The table below lists the lattice parameter a, elastic constant C11 and heat capacity at 300 K of 14 crystals of space group Pm-3m that contain boron. I calculated all values with PET-OMAD-S in UPET.

```
crystal  a (Å)  C11 (GPa)  isobaric heat capacity at 300 K (J/(K·mol of atoms))
Sc3InB    4.64      156.9                                                  22.5
Sc3PbB    4.63      191.1                                                  22.2
Sc3TlB    4.63      160.3                                                  22.6
Sc3SnB    4.60      198.2                                                  22.0
Ti3PbB    4.31      256.5                                                  21.3
BaB6      4.25      387.1                                                  14.0
LaRh3B    4.24      272.1                                                  22.6
Ti3AlB    4.24      293.5                                                  20.7
SrB6      4.17      388.1                                                  13.9
YRh3B     4.15      337.6                                                  22.0
CaB6      4.13      404.0                                                  14.1
LuRh3B    4.12      328.5                                                  22.2
ScRh3B    4.07      380.7                                                  21.7
MgNi3B    3.82      331.6                                                  21.2
```

The lattice parameter a ranges from 3.82 Å for MgNi3B up to 4.64 Å for Sc3InB. On the whole, lattice parameter a falls as elastic constant C11 rises in this table, though not in every case.

Among the exceptions I count BaB6 and LuRh3B. Here the crystal with the higher elastic constant C11, BaB6 (387.1 GPa against 328.5 GPa), has the larger lattice parameter a (4.25 Å against 4.12 Å). Averaged over the 5 crystals that contain scandium, the lattice parameter a is 4.51 Å, against 4.16 Å for the rest.